In the table below, 18 crystals that contain indium are listed together with their maximum zone-centre phonon frequency without LO shift and shear modulus, which were calculated with MACE-MPA-0 using MACE.

```
crystal            max. phonon at Γ, no LO shift (cm⁻¹)  shear modulus (GPa)
AlGa4InN6 (Cm)                                      689                93.74
YAlInN3 (P2_1)                                      640                50.69
GdGa2InO6 (Cm)                                      639                45.65
Sc3In2N5 (R3m)                                      611                41.23
ScIn3Cd2O8 (R-3m)                                   574                45.12
ScAlIn2N4 (C2/m)                                    565               105.17
ScGaIn4N6 (C2/m)                                    550                84.77
Al3Ga2InP6 (Pm)                                     426                41.14
AlIn2As2P (Imm2)                                    371                28.13
Al3GaIn3As7 (R3m)                                   339                25.16
Ga5InAs4P2 (R3)                                     318                32.09
AlGa2InBi3As (Cm)                                   255                14.97
AlInSe3 (R32)                                       252                18.62
AlInSe3 (R3c)                                       242                21.22
MgInAu2Sn (P-6m2)                                   192                16.16
Mn2ZnIn8Cu (P422)                                   177                20.71
InAu2Sb (Pmmn)                                      157                14.55
In4Ag3 (I4/mmm)                                     129                 5.77
```

A higher maximum zone-centre phonon frequency without LO shift tends to go with a higher shear modulus in this table. An exception is found in YAlInN3 and ScAlIn2N4: YAlInN3 has the higher maximum zone-centre phonon frequency without LO shift of the two (640 cm⁻¹ against 565 cm⁻¹), yet its shear modulus is lower than that of ScAlIn2N4 (50.69 GPa against 105.17 GPa). In this set, the maximum zone-centre phonon frequency without LO shift is highest for AlGa4InN6 and lowest for In4Ag3, with values of 689 cm⁻¹ and 129 cm⁻¹. For the 5 crystals that contain nitrogen, the mean maximum zone-centre phonon frequency without LO shift is 611 cm⁻¹. For the remaining crystals it is 313 cm⁻¹.

No statement on whether all of these crystals can be made follows from calculations of this kind, and some of them exist only on paper.